Computed minimum optical phonon frequency, density and bulk modulus for a set of crystals that contain manganese

For 9 crystals that contain manganese we collect here the minimum optical phonon frequency, density and bulk modulus, obtained from calculations with MEAM in LAMMPS.

| crystal | min. optical phonon at Γ (cm⁻¹) | density (g/cm³) | bulk modulus (GPa) |
|---|---|---|---|
| MnCo7 (P4/mmm) | 73 | 8.730 | 193.03 |
| MnCo2Ni5 (Cmmm) | 148 | 8.699 | 189.44 |
| MnFeCo2 (Cmm2) | 30 | 8.286 | 185.98 |
| MnFe2CoNi8 (C2/m) | 132 | 8.543 | 185.38 |
| MnFe2Ni9 (P-3m1) | 133 | 8.539 | 181.51 |
| MnFeNi6 (Fm-3m) | 135 | 8.524 | 178.30 |
| MnFe5Co (Cm) | 135 | 7.956 | 174.69 |
| MnFeNi2 (I-4m2) | 183 | 8.170 | 167.39 |
| MnFe6 (C2/m) | 155 | 7.829 | 165.15 |

Of the crystals in the table, MnCo7 has the highest bulk modulus, at 193.03 GPa, and MnFe6 the lowest, at 165.15 GPa. The density and the bulk modulus broadly go together: where the density is higher, the bulk modulus is usually higher as well. The tendency breaks down for MnFe2Ni9 and MnFeCo2: MnFe2Ni9 has the higher density of the two (8.539 g/cm³ against 8.286 g/cm³), yet its bulk modulus (181.51 GPa) is lower than that of MnFeCo2 (185.98 GPa).